The table lists the minimum direct gaps of 13 crystals that contain strontium, calculated with G0W0@PBE in ABINIT 10.8.3. Before these calculations, the structures were relaxed with PBEsol, which is a different method. The calculations do not provide the mean atomic mass. It is obtained from the formula of each crystal.

```
crystal,structure,minimum direct gap (eV),mean atomic mass (u)
Sr3SbN,Pm-3m,0.3,79.73
CsSr2AsCl2,P-6m2,1.1,75.66
RbSr2AsBr2,P-6m2,1.2,82.57
CsSr2AsI2,P-6m2,1.3,106.15
RbSr2AsI2,P-6m2,1.6,98.24
SrMg2N2,P4mm,2.1,32.85
BaSrO2,P4/mmm,3.6,64.24
SrTiO3,P4mm,3.8,36.70
SrTiO3,Amm2,3.9,36.70
SrH2,fluorite,4.9,29.88
SrZrO3,cubic perovskite,5.2,45.37
SrHfO3,cubic perovskite,5.9,62.82
SrHF,half-Heusler,7.7,35.88
```

The minimum direct gap is largest for SrHF and smallest for Sr3SbN. In most cases, the crystals with the higher mean atomic mass have the smaller minimum direct gap. A departure from this pattern appears for SrHfO3 and SrMg2N2. The mean atomic mass is higher for SrHfO3 (62.82 u) than for SrMg2N2 (32.85 u), yet the minimum direct gap is larger for SrHfO3 (5.9 eV) than for SrMg2N2 (2.1 eV). A mean minimum direct gap of 1.3 eV is found for the 4 crystals that contain arsenic, while the other crystals average 4.2 eV.